Table of density and mean nearest-neighbour distance for crystals of space group R3m

The data set covers 8 crystals of space group R3m. Their density and mean nearest-neighbour distance are computed values, from PBEsol calculations run in SIESTA 5.4.2. Mean atomic mass depends only on the formula, so it is listed as given rather than computed. Calculations of this kind cannot tell whether every crystal listed here can be made. Some are known only as theoretical structures.

| crystal | density (g/cm³) | mean nearest-neighbour distance (Å) | mean atomic mass (u) |
|---|---|---|---|
| MgAl2O4 | 3.535 | 1.876 | 20 |
| Zn3AlInO6 | 5.682 | 1.955 | 39 |
| AlInCdO4 | 6.064 | 2.006 | 45 |
| Al2In3P4N | 4.134 | 2.323 | 54 |
| Ga4As3N | 5.312 | 2.279 | 65 |
| Cd5Se2S3 | 5.266 | 2.541 | 82 |
| TiZnSb2 | 5.046 | 2.641 | 89 |
| Cu2Ag3PdSn2 | 9.887 | 2.762 | 99 |

Of the crystals listed, MgAl2O4 has the smallest mean nearest-neighbour distance (1.876 Å) and Cu2Ag3PdSn2 the largest (2.762 Å). Sorting the table by mean atomic mass shows that the mean nearest-neighbour distance is mostly larger where the mean atomic mass is higher, though not in every case. Ga4As3N and Al2In3P4N go against this tendency. The mean atomic mass of Ga4As3N is higher (65 u compared with 54 u), but its mean nearest-neighbour distance, at 2.279 Å, is smaller than the 2.323 Å of Al2In3P4N.